Listed are 14 crystals of space group Cm together with their band gaps. The values were calculated in GPAW with PW91. The calculations start from structures that had already been relaxed at the PBEsol level. No calculation enters the mean atomic mass, which is determined by the formula of each crystal.

```
crystal	mean atomic mass (u)	band gap (eV)
YSc2Al3N6	28.7	0.89
SnSiO3	39.0	0.00
Al3InCd2O8	39.2	1.21
AlGa2InS6	47.4	1.40
ZrHfO4	55.6	4.57
CoCu	61.2	0.00
CaGaTlN2	68.4	0.62
AlIn2Sb2N	85.7	0.00
Ta2BiPTe4O4	98.0	0.27
Zn3PbTe2Se2	102.1	0.81
MnCdTe2	105.6	1.07
TaNbMo3	112.3	0.00
Cd3PbTe2Se2	119.7	0.83
Hg3PbTe2Se2	152.8	0.33
```

For Zn3PbTe2Se2 0.81 eV, Cd3PbTe2Se2 0.83 eV, Hg3PbTe2Se2 0.33 eV, which differ only by one element moving down a group of the periodic table, the band gap changes direction along the series. The values of the band gap and of the mean atomic mass appear largely unrelated in the present selection.